Crystals that contain nickel: formation energy, density and mean nearest-neighbour distance

The table below lists formation energy, density and mean nearest-neighbour distance for 6 crystals that contain nickel, all calculated with PET-OMat-S in UPET.

| crystal | structure | formation energy (eV/atom) | density (g/cm³) | mean nearest-neighbour distance (Å) |
|---|---|---|---|---|
| Fe2Ni | C2/m | 0.01 | 8.3 | 2.4915 |
| NiCu | R-3m | 0.01 | 9.1 | 2.5028 |
| NiPt | R-3m | −0.07 | 15.7 | 2.6337 |
| In3Ni2Cu3Pd4 | P3m1 | −0.20 | 9.9 | 2.6042 |
| CoNiSi2 | P2_1 | −0.52 | 6.5 | 2.3289 |
| Al3Ni5 | Cmmm | −0.57 | 6.7 | 2.4496 |

Density and mean nearest-neighbour distance give the same ranking for every crystal in the table. NiPt comes out with the largest mean nearest-neighbour distance, 2.6337 Å. The smallest mean nearest-neighbour distance belongs to CoNiSi2, at 2.3289 Å.